# Computed maximum gap near the Fermi level and maximum atomic spin moment of selected point defects in crystals that contain silicon

The following values of the maximum gap near the Fermi level and maximum atomic spin moment refer to 11 point defects in crystals that contain silicon and were obtained from PBE+D3(BJ) calculations performed with CP2K. Relaxation of the crystal structures had been carried out beforehand with PBEsol.

```
crystal	crystal structure	defect	max. gap near the Fermi level (eV)	max. spin moment of an atom (μB)
Si3GeO8	C2	Si vacancy (site 2 of 2), cell of 47 atoms	3.0	0.9
Mg2SiO4	P-3m1	3.12% N	3.0	0.8
BaSi6N8	Imm2	12.5% C	1.9	0.8
Si2GeO6	C2	H interstitial, cell of 37 atoms	2.5	0.8
SiO2	P3_121	H-doped, cell of 27 atoms	2.8	0.8
Cs2SiAs2	Ibam	25% Sn	0.4	0.7
Si3N4	P31c	S-doped, cell of 28 atoms	2.4	0.6
SiGeO4	C2	Sb-doped, cell of 36 atoms	1.9	0.5
Si2GeN4	Cc	N interstitial, cell of 29 atoms	1.1	0.5
Si5GeN8	Pm	N vacancy (site 1 of 8), cell of 27 atoms	1.2	0.4
Si4SeN4O	Cm	N vacancy (site 2 of 2), cell of 29 atoms	0.9	0.4
```

Of the crystals listed, 6 contain oxygen. Their maximum gap near the Fermi level averages 2.4 eV, while the remaining crystals average 1.4 eV. Taken as a whole, the data suggest that a larger maximum gap near the Fermi level is usually accompanied by a larger maximum atomic spin moment. An exception is the N vacancy in Si5GeN8 compared with Cs2SiAs2 with 25% Sn: its maximum gap near the Fermi level is larger, 1.2 eV against 0.4 eV, yet its maximum atomic spin moment, 0.4 μB, is smaller than the 0.7 μB of Cs2SiAs2 with 25% Sn.